The table below lists the degree of spin polarisation near the Fermi level and maximum zone-centre phonon frequency without LO shift of 6 crystals of two elements, all calculated with LDA in GPAW.

```
crystal  structure  degree of spin polarisation (%)  max. phonon at Γ, no LO shift (cm⁻¹)
MnAu     CsCl type                             54.2                                 194.1
MnRh     CsCl type                             65.8                                 239.7
GaFe     CsCl type                             67.5                                 270.6
ZnCo     CsCl type                             74.0                                 282.8
CoCu2     fluorite                             76.3                                 272.1
MnAl     CsCl type                             81.5                                 353.4
```

- MnAl has the highest degree of spin polarisation near the Fermi level in the table, at 81.5 %, and MnAu has the lowest degree of spin polarisation near the Fermi level, at 54.2 %.
- The maximum zone-centre phonon frequency without LO shift and the degree of spin polarisation near the Fermi level largely go together in this set: a higher maximum zone-centre phonon frequency without LO shift usually comes with a higher degree of spin polarisation near the Fermi level.
- The trend does not hold for ZnCo and CoCu2. Although the maximum zone-centre phonon frequency without LO shift of ZnCo is higher (282.8 cm⁻¹ versus 272.1 cm⁻¹), its degree of spin polarisation near the Fermi level (74.0 %) is lower than that of CoCu2 (76.3 %).